Calculations with PET-OMat-S in UPET yield the outward shift of the neighbours, defect formation energy and maximum shift of a host atom of 10 bismuth vacancies, which the table collects.

| crystal | crystal structure | defect | mean outward shift of neighbours (Å) | defect formation energy (eV) | max. shift of a host atom (Å) |
|---|---|---|---|---|---|
| SrBi2Te4 | – | Bi vacancy, sheet, cell of 27 atoms | 0.2 | 1.87 | 0.94 |
| Ga2BiAs | C222 | Bi vacancy, −1.5% biaxial strain in the (110) plane, cell of 31 atoms | −0.5 | 1.06 | 0.78 |
| LiBiO3 | R-3 | Bi vacancy, cell of 39 atoms | 0.3 | 9.20 | 0.73 |
| GeBi2Te4 | – | Bi vacancy (site 1 of 2), sheet, cell of 27 atoms | −0.1 | 0.88 | 0.67 |
| Zr3Mo3Bi2 | R32 | Bi vacancy, cell of 31 atoms | −0.1 | 2.23 | 0.45 |
| GeBiTe2 | R-3m | Bi vacancy, cell of 27 atoms | −0.1 | −0.85 | 0.28 |
| Bi2SeO2 | I4/mmm | Bi vacancy, cell of 24 atoms | 0.2 | 3.89 | 0.17 |
| MgCuBi | half-Heusler | Bi vacancy, cell of 23 atoms | 0.1 | 2.04 | 0.15 |
| BaPd2BiSb | Pmm2 | Bi vacancy (4-fold site), cell of 29 atoms | 0.0 | 1.20 | 0.10 |
| BaNaBi | P-62m | Bi vacancy (next to 6 Ba and 3 Na), cell of 26 atoms | 0.0 | 2.73 | 0.07 |

In most cases, where the defect formation energy is higher, the outward shift of the neighbours is larger too. The tendency does not hold for the Bi vacancy in BaNaBi and the Bi vacancy in SrBi2Te4. Although the Bi vacancy in BaNaBi has a higher defect formation energy (2.73 eV, compared with 1.87 eV), its outward shift of the neighbours is smaller: 0.0 Å against 0.2 Å. With 0.3 Å, the Bi vacancy in LiBiO3 has the largest outward shift of the neighbours of all, while the outward shift of the neighbours of the Bi vacancy in Ga2BiAs, −0.5 Å, is the smallest in the table.

Energies of the neutral defects are referred to the pure elements, with which the atoms are exchanged.